Calculated band gaps for crystals that contain fluorine

None of the numbers in this table were measured. They are the band gaps of 11 crystals that contain fluorine, computed with PBE+SOC in SIESTA. The atomic positions and cell shapes come from an earlier relaxation with PBE, a different method from the one used for the values themselves. The mean atomic mass was not computed in the calculations but derived from the formula.

\begin{tabular}{lrrr}
\hline
crystal & structure & mean atomic mass (u) & band gap (eV) \\
\hline
Ba3SrCl4F4 & I4mm & 60 & 5.916 \\
Cs2SnF6 & P-3m1 & 55 & 5.211 \\
BaSrCl2F2 & Imma & 56 & 5.889 \\
KAlF4 & I-4m2 & 24 & 6.364 \\
SrClF & P4/nmm & 47 & 6.056 \\
Tl2SnF6 & P-3m1 & 71 & 4.252 \\
BaSr3Cl4F4 & I4mm & 51 & 5.917 \\
KGaF4 & I-4m2 & 31 & 5.126 \\
BaClF & P4/nmm & 64 & 5.888 \\
CsTlSnF6 & P3m1 & 63 & 4.791 \\
KScF4 & I-4m2 & 27 & 6.046 \\
\hline
\end{tabular}

Of all the crystals in the table, KAlF4 has the largest band gap, at 6.364 eV, and Tl2SnF6 has the smallest, at 4.252 eV. As a rule of thumb, the band gap runs against the mean atomic mass here. A crystal whose mean atomic mass is higher mostly has a band gap that is smaller. One exception is Ba3SrCl4F4. Its mean atomic mass of 60 u is higher than the 31 u of KGaF4, but its band gap, at 5.916 eV, is larger than that of KGaF4, at 5.126 eV. The 3 crystals that contain tin have a mean band gap of 4.751 eV, while the rest average 5.900 eV.